Calculated values of mean nearest-neighbour distance, density and density of states near the Fermi level for a set of crystals of space group R-3m

We ran PBEsol calculations in VASP for 9 crystals of space group R-3m, and the table shows the resulting mean nearest-neighbour distance, density and density of states near the Fermi level. The mean atomic mass column needs no calculation of its own, since the formula fixes it.

```
crystal	mean nearest-neighbour distance (Å)	density (g/cm³)	mean atomic mass (u)	DOS within 0.2 eV of the Fermi level (states/eV per atom)
VB2	1.87	4.9	24	0.20
NbB2	1.96	6.5	38	0.12
ZrNb3C4	2.24	7.6	52	0.32
Al2NiAg	2.55	6.5	55	0.37
Zn5TeS4	2.52	5.6	58	0.16
TiTaAl3Co3	2.63	7.7	61	0.63
HfTiSi2	2.56	6.8	71	0.18
BaGaAg2	2.85	6.8	106	0.56
InAg2	2.87	9.8	110	0.31
```

Crystals with a higher mean atomic mass tend to have a larger mean nearest-neighbour distance as well, though not in every case. One exception is Zn5TeS4. Its mean atomic mass is higher than that of Al2NiAg (58 u against 55 u), yet its mean nearest-neighbour distance is smaller (2.52 Å against 2.55 Å). The largest mean nearest-neighbour distance in this set belongs to InAg2 (2.87 Å). The smallest belongs to VB2 (1.87 Å).